The following table gives calculated values of formation energy and lattice parameter c for 8 crystals of space group Cmc2_1 that contain nitrogen. All calculations used PBE and were run in VASP.

```
crystal    formation energy (eV/atom)  c (Å)
In2BN3                          -0.11  5.058
LiSi2N3                         -1.16  4.812
Al3GaP2N2                       -0.70  5.690
Ge2N2O                          -0.54  5.179
AlGa2N3                         -0.78  5.176
Hf2N2O                          -2.08  5.829
Ti2SN2                          -1.26  5.385
RuMoN2                           0.07  5.805
```

The lattice parameter c and the formation energy show no clear relation in this table. Reading down the formation energy column, the highest value is that of RuMoN2, 0.07 eV/atom, and the lowest value is that of Hf2N2O, -2.08 eV/atom.